# Crystals of two elements and their Young's modulus and Debye temperature

Below are 10 crystals of two elements. Their Young's modulus and Debye temperature were calculated with PET-OMat-S. The program was UPET. The mean atomic mass was not calculated. It is taken from the formula.

| crystal | structure | Young's modulus (GPa) | mean atomic mass (u) | elastic Debye temperature (K) |
|---|---|---|---|---|
| LiBi | P4/mmm | 22 | 108 | 121.0 |
| CdTe | wurtzite | 34 | 120 | 153.9 |
| TaAg5 | C2/m | 81 | 120 | 208.7 |
| Zn4Ni | Im-3m | 92 | 64 | 309.2 |
| AlCu3 | Cu3Au type | 123 | 54 | 364.3 |
| SiGe | Pm | 126 | 50 | 434.9 |
| Mn2Ni | I4/mmm | 148 | 56 | 390.6 |
| Co3Pd2 | P-3m1 | 167 | 78 | 354.3 |
| SnO2 | Pbcn | 201 | 50 | 486.4 |
| Co4Ru | C2/m | 240 | 67 | 460.2 |

Co4Ru has the highest Young's modulus, with 240 GPa. LiBi has the lowest, with 22 GPa. Crystals with a higher Debye temperature mostly have a higher Young's modulus as well. Not every pair follows the trend. For SiGe, the Debye temperature is 434.9 K and the Young's modulus is 126 GPa. For Co3Pd2, they are 354.3 K and 167 GPa. So SiGe has the higher Debye temperature but the lower Young's modulus.